I ran PBE calculations in Quantum ESPRESSO for 19 single layers, and the table below gives the work function and mean nearest-neighbour distance that came out of them.

```
crystal     work function (eV)  mean nearest-neighbour distance (Å)
ZrTe2                     4.88                                2.916
Zr2HfPtTe8                4.71                                2.829
NbTe2                     4.99                                2.821
TaMoTe4                   4.97                                2.761
TiMoTe4                   5.04                                2.760
WTe2                      4.41                                2.748
ZrHfTe2S2                 5.04                                2.670
TiMoTe3Se                 4.77                                2.659
HfTaSe4                   4.81                                2.630
TaSe2                     5.40                                2.614
MoSnSe4                   5.26                                2.582
ZrReSe4                   5.33                                2.567
TiPtSe4                   5.05                                2.548
WSe2                      4.97                                2.548
PtWSe4                    4.86                                2.548
TiMoSe4                   5.58                                2.547
Ta3Se2S4                  5.70                                2.507
TaWS4                     5.83                                2.436
CrRu2O6                   6.80                                1.938
```

The mean nearest-neighbour distance tends to move opposite to the work function, in the sense that crystals whose work function is larger mostly have a smaller mean nearest-neighbour distance. TiMoTe4 and PtWSe4 go against the trend. With a work function of 5.04 eV, TiMoTe4 lies above PtWSe4 at 4.86 eV, while its mean nearest-neighbour distance is larger, at 2.760 Å against 2.548 Å. The same happens with ZrTe2 and WTe2. At 4.88 eV, ZrTe2 has a larger work function than WTe2 (4.41 eV), but its mean nearest-neighbour distance (2.916 Å) is still larger than that of WTe2 (2.748 Å). Among the crystals that contain tellurium, of which there are 8, the mean work function comes to 4.85 eV. The other crystals have a mean of 5.42 eV.